## Crystals of space group Ima2 that contain nitrogen compared by lattice parameter b, minimum direct gap and effective electron mass

Using VASP and the PBEsol method, we computed the lattice parameter b, minimum direct gap and effective electron mass for 6 crystals of space group Ima2 that contain nitrogen, and the table gathers them in one place.

| crystal | b (Å) | minimum direct gap (eV) | electron mass (mₑ) |
|---|---|---|---|
| ZrZnN2 | 8.0669 | 1.064 | 0.89 |
| HfSnN2 | 8.0126 | 1.595 | 0.42 |
| GeSnN2 | 7.6927 | 1.438 | 0.26 |
| ZrSnN2 | 8.0193 | 1.427 | 0.43 |
| MgZrN2 | 8.1589 | 0.353 | 0.49 |
| TiSnN2 | 7.8613 | 1.112 | 0.50 |

- As a rule of thumb, the minimum direct gap runs against the lattice parameter b here. A crystal whose lattice parameter b is larger mostly has a minimum direct gap that is smaller.
- One exception is HfSnN2. Its lattice parameter b of 8.0126 Å is larger than the 7.6927 Å of GeSnN2, but its minimum direct gap, at 1.595 eV, is larger than that of GeSnN2, at 1.438 eV.
- The largest lattice parameter b belongs to MgZrN2 (8.1589 Å), while GeSnN2 has the smallest (7.6927 Å).